The following table contains calculated values of the formation energy, mean nearest-neighbour distance and density for 18 crystals of three elements. The calculations were carried out in VASP with HSE06. The mean atomic mass is determined by the formula alone and does not come from the calculations.

| crystal | structure | formation energy (eV/atom) | mean atomic mass (u) | mean nearest-neighbour distance (Å) | density (g/cm³) |
|---|---|---|---|---|---|
| MgSiP2 | I-42d | -0.494 | 28.58 | 2.320 | 2.3 |
| Zn3CdSe4 | P-4m2 | -0.831 | 78.05 | 2.497 | 5.3 |
| AgAsSe2 | R3m | -0.050 | 85.18 | 2.737 | 6.5 |
| Ba3CdO4 | Amm2 | -2.157 | 73.55 | 2.462 | 6.1 |
| Cd4SeS3 | Cm | -0.743 | 78.10 | 2.564 | 4.9 |
| Al2SbAs | P-3m1 | -0.143 | 62.66 | 2.700 | 5.1 |
| NbInO4 | P2/c | -2.390 | 45.29 | 1.946 | 6.3 |
| GaBN2 | P-4m2 | -0.605 | 27.14 | 1.702 | 5.4 |
| Ca6GeO8 | Fm-3m | -2.803 | 29.41 | 2.172 | 3.5 |
| Al2TeSe2 | P1 | -0.839 | 67.90 | 2.411 | 4.1 |
| ZnSnO3 | Amm2 | -1.386 | 46.42 | 1.961 | 4.6 |
| In2TeSe | Fmmm | -0.441 | 109.05 | 2.893 | 5.8 |
| Ba2SO | Cc | -2.330 | 80.68 | 2.649 | 4.6 |
| Al4CuIr | Pmmn | -0.501 | 60.62 | 2.506 | 6.1 |
| LaAuO2 | Pnnm | -2.142 | 91.97 | 2.115 | 8.9 |
| NaCdF3 | cubic perovskite | -2.362 | 38.48 | 2.378 | 3.8 |
| Al3As2P | I-4m2 | -0.664 | 43.63 | 2.419 | 3.3 |
| ZrIrAs | half-Heusler | -1.186 | 119.46 | 2.640 | 10.5 |

The mean nearest-neighbour distance ranges from 1.702 Å for GaBN2 to 2.893 Å for In2TeSe. Crystals with a higher mean atomic mass mostly have a larger mean nearest-neighbour distance as well. LaAuO2 and Al4CuIr run against this tendency. Although LaAuO2 has the higher mean atomic mass (91.97 u, compared with 60.62 u for Al4CuIr), its mean nearest-neighbour distance of 2.115 Å is smaller than the 2.506 Å of Al4CuIr.